Calculated lattice parameter c and density of crystals of space group P4/mmm that contain aluminium

Calculations with rSCAN in GPAW give the lattice parameter c and density of the 7 crystals of space group P4/mmm that contain aluminium shown in the table. The column for mean atomic mass reflects the formula alone, not the calculations.

| crystal | c (Å) | mean atomic mass (u) | density (g/cm³) |
|---|---|---|---|
| Al2CuRu | 5.673 | 55 | 6.89 |
| AlInSe2 | 5.662 | 75 | 5.44 |
| YAlN2 | 4.555 | 36 | 4.98 |
| ScAlN2 | 4.313 | 25 | 4.16 |
| TaAl | 4.175 | 104 | 10.41 |
| TiAl | 4.057 | 37 | 3.88 |
| AlPbS2F | 3.768 | 63 | 6.04 |

Here density gives no clear indication of lattice parameter c. The lattice parameter c ranges from 3.768 Å for AlPbS2F to 5.673 Å for Al2CuRu.